### Computed longitudinal speed of sound and bulk modulus for a set of crystals of three elements

Listed here are 16 crystals of three elements together with their longitudinal speed of sound and bulk modulus, as calculated in SevenNet at the SevenNet-l3i5 level. The mean atomic mass column is derived from the formula, not from the calculations.

| crystal | structure | longitudinal speed of sound (km/s) | mean atomic mass (u) | bulk modulus (GPa) |
|---|---|---|---|---|
| ScAlN2 | P3m1 | 8.438 | 25 | 153.7 |
| AlFe3O6 | R3 | 7.101 | 29 | 123.4 |
| Mn2GaB2 | Cmmm | 7.229 | 40 | 259.8 |
| ScInO3 | cubic perovskite | 5.611 | 42 | 120.6 |
| ScInO3 | R32 | 6.752 | 42 | 163.3 |
| Ca2In2O5 | Pmm2 | 5.335 | 43 | 84.0 |
| Fe2Si3Ge | I4mm | 6.178 | 45 | 147.4 |
| V2ZnAl | P4/mmm | 6.153 | 49 | 164.1 |
| TiSnS4 | Pc | 4.465 | 49 | 53.8 |
| MgCd2S3 | P3m1 | 4.388 | 58 | 52.1 |
| AlCoRu | half-Heusler | 5.545 | 62 | 174.6 |
| V3Mn3Sn2 | Amm2 | 5.035 | 69 | 143.8 |
| Cu3AuO2 | R-3m | 3.172 | 70 | 79.8 |
| Co2NiSn | P4/mmm | 5.075 | 74 | 160.6 |
| CoPt3Ge4 | Pm | 3.839 | 117 | 140.7 |
| Pb2SeS | C2/m | 3.218 | 131 | 48.7 |

Crystals with a higher longitudinal speed of sound generally have a higher bulk modulus as well, though not without exception. The tendency does not hold for AlFe3O6 and AlCoRu. Although AlFe3O6 has a higher longitudinal speed of sound (7.101 km/s, against 5.545 km/s for AlCoRu), its bulk modulus of 123.4 GPa is lower than the 174.6 GPa of AlCoRu. The longitudinal speed of sound of AlFe3O6, 7.101 km/s, is close to that of Mn2GaB2, 7.229 km/s. Their bulk modulus, however, is quite different, at 123.4 GPa and 259.8 GPa. Crystals that contain sulfur, of which there are 3, have a mean bulk modulus of 51.5 GPa. The rest average 147.4 GPa. The highest bulk modulus here belongs to Mn2GaB2 (259.8 GPa), and the lowest to Pb2SeS (48.7 GPa).